Crystals of space group P3m1: lattice parameter a and Poisson's ratio

Listed below are 13 crystals of space group P3m1 with their lattice parameter a and Poisson's ratio, each worked out in the unnamed plane-wave code with r2SCAN+D3(BJ).

| crystal | a (Å) | Poisson's ratio |
|---|---|---|
| W4TeS7 | 3.2080 | 0.207 |
| WMoSe3S | 3.2659 | 0.211 |
| WMoSeS3 | 3.1985 | 0.214 |
| Mo4TeS7 | 3.2107 | 0.217 |
| Ga4TeSeS2 | 3.7562 | 0.236 |
| Ga4TeSe2S | 3.7993 | 0.237 |
| SnSeS | 3.7423 | 0.241 |
| PtSnS4 | 3.5945 | 0.243 |
| Al4TeSeS2 | 3.7382 | 0.243 |
| In4TeSeS2 | 4.0251 | 0.260 |
| YScGaN3 | 3.2318 | 0.310 |
| PdTeSe | 3.9029 | 0.363 |
| Mg4Hg2Te3Se3 | 4.4159 | 0.366 |

If you sort the crystals by Poisson's ratio, the lattice parameter a generally climbs along with it, if not at every single step. YScGaN3 goes against this: its Poisson's ratio is higher than that of Ga4TeSeS2 (0.310 against 0.236), yet its lattice parameter a is smaller (3.2318 Å against 3.7562 Å). On average, the Poisson's ratio is 0.231 for the 10 crystals that contain sulfur and 0.346 for the rest.